**Point defects in crystals that contain titanium: outward shift of the neighbours, defect formation energy and maximum shift of a host atom**

Below, 15 point defects in crystals that contain titanium are listed together with their outward shift of the neighbours, defect formation energy and maximum shift of a host atom. All values were computed in the unnamed plane-wave code with PBEsol.

| crystal | crystal structure | defect | mean outward shift of neighbours (Å) | defect formation energy (eV) | max. shift of a host atom (Å) |
|---|---|---|---|---|---|
| TiTeS | – | Te vacancy, sheet, cell of 35 atoms | 0.30 | 1.60 | 0.32 |
| TiWO4 | Pnc2 | W vacancy, cell of 23 atoms | 0.18 | 0.07 | 0.30 |
| BaSrTi2O6 | R3m | Ti vacancy (site 1 of 2), cell of 29 atoms | 0.16 | 15.06 | 0.36 |
| TiVO4 | P-42_1m | V vacancy, cell of 23 atoms | 0.14 | 6.95 | 0.29 |
| Ti4HgPbC2 | P-6m2 | Ti vacancy (site 2 of 2), cell of 31 atoms | 0.09 | 4.73 | 0.10 |
| Sr2ZrTiO6 | I4/m | O vacancy (site 2 of 2), cell of 39 atoms | 0.07 | 6.18 | 0.09 |
| HfTi2NbO8 | Cm | Nb-on-Ti antisite (site 1 of 2), cell of 36 atoms | 0.07 | 1.62 | 0.36 |
| ZrHfTi2N4 | C2/m | Hf vacancy, cell of 31 atoms | 0.06 | 2.80 | 0.14 |
| ZrTiGe2O8 | Immm | Zr vacancy, cell of 47 atoms | 0.04 | 15.87 | 0.23 |
| Ti4As3 | I-43d | As-on-Ti antisite, cell of 28 atoms | 0.01 | 0.80 | 0.19 |
| HfTiCo2Sb2 | R3m | Co-on-Hf antisite, cell of 24 atoms | -0.03 | 3.54 | 0.05 |
| TiNbSi4 | F222 | Si vacancy (10-fold site), cell of 35 atoms | -0.03 | 2.72 | 0.12 |
| Ti6AlInC2 | P4/mmm | Ti vacancy (site 2 of 3), cell of 29 atoms | -0.03 | 3.20 | 0.09 |
| Ti3SiC2 | P6_3/mmc | C-on-Si antisite, cell of 48 atoms | -0.05 | 3.13 | 0.17 |
| Zr2HfTiSi4 | Pm | Hf vacancy, cell of 31 atoms | -0.06 | 3.90 | 0.09 |

The Te vacancy in TiTeS and the Hf vacancy in Zr2HfTiSi4 mark the two ends of the outward shift of the neighbours range, at 0.30 Å and -0.06 Å respectively. Outward shift of the neighbours and maximum shift of a host atom are positively correlated in this set: crystals whose outward shift of the neighbours is larger mostly have a larger maximum shift of a host atom. The trend does not hold for the O vacancy in Sr2ZrTiO6 and the C-on-Si antisite in Ti3SiC2. Although the outward shift of the neighbours of the O vacancy in Sr2ZrTiO6, 0.07 Å, is larger than that of the C-on-Si antisite in Ti3SiC2, -0.05 Å, the maximum shift of a host atom of the O vacancy in Sr2ZrTiO6 (0.09 Å) is smaller than that of the C-on-Si antisite in Ti3SiC2 (0.17 Å). The tendency is also not followed by the Ti vacancy in Ti4HgPbC2 relative to the Zr vacancy in ZrTiGe2O8. The outward shift of the neighbours is larger for the Ti vacancy in Ti4HgPbC2 (0.09 Å) than for the Zr vacancy in ZrTiGe2O8 (0.04 Å), whereas the maximum shift of a host atom is smaller for the Ti vacancy in Ti4HgPbC2 (0.10 Å) than for the Zr vacancy in ZrTiGe2O8 (0.23 Å). Separating the 3 crystals that contain silicon from the others gives mean outward shifts of the neighbours of -0.05 Å and 0.09 Å, respectively. The defects are neutral, and their energies refer to atoms exchanged with the pure elements.